### Crystals of two elements: minimum direct gaps

The table below lists minimum direct gaps for 13 crystals of two elements, calculated with SCAN in VASP. Crystal structures were relaxed beforehand with PBEsol. Mean atomic mass comes directly from the chemical formula, not from the calculations.

| crystal | structure | minimum direct gap (eV) | mean atomic mass (u) |
|---|---|---|---|
| FeSi | P2_13 | 0.43 | 42.0 |
| MnO2 | Pnnm | 0.51 | 29.0 |
| Sr2Ge | Pnma | 0.58 | 82.6 |
| FeS2 | Pa-3 | 0.89 | 40.0 |
| GaP | wurtzite | 1.68 | 50.3 |
| CdS2 | Pa-3 | 1.90 | 58.8 |
| Mg2Si | antifluorite | 2.49 | 25.6 |
| BaI2 | Pnma | 3.68 | 130.4 |
| La2O3 | P-3m1 | 4.35 | 65.2 |
| BaBr2 | Pnma | 4.74 | 99.0 |
| BaCl2 | Pnma | 5.55 | 69.4 |
| Al2O3 | C2/m | 5.69 | 20.4 |
| SrF2 | fluorite | 7.67 | 41.9 |

Knowing mean atomic mass gives no clear indication of minimum direct gap for these crystals. SrF2 has the largest minimum direct gap, 7.67 eV, and FeSi the smallest, 0.43 eV.